Computed volume per atom and minimum direct gap for crystals that contain titanium

Each row of the table is one of 7 crystals that contain titanium. The columns give the volume per atom and minimum direct gap. These are results of PBE calculations in SIESTA 5.4.2.

```
crystal	structure	volume per atom (Å³)	minimum direct gap (eV)
MgTiSb2S6	R3	22.73	0.8
ZrTiPb2O6	P4/mmm	13.62	1.7
Sr3HfTi2O9	P4/mmm	13.00	2.1
TiGe2SnO6	P4/mmm	12.72	1.8
SrCaTi2O6	P4/mmm	12.01	2.1
HfTiO4	P-42_1m	11.72	2.4
TiO2	P2_1/c	9.95	2.4
```

The largest volume per atom in the table belongs to MgTiSb2S6, at 22.73 Å³. The smallest belongs to TiO2, at 9.95 Å³. Compare the minimum direct gap with the volume per atom. Where the minimum direct gap is larger, the volume per atom tends to be smaller. Compare Sr3HfTi2O9 with TiGe2SnO6. Sr3HfTi2O9 has a minimum direct gap of 2.1 eV, TiGe2SnO6 one of 1.8 eV. Still, Sr3HfTi2O9 has a larger volume per atom, with 13.00 Å³ against 12.72 Å³.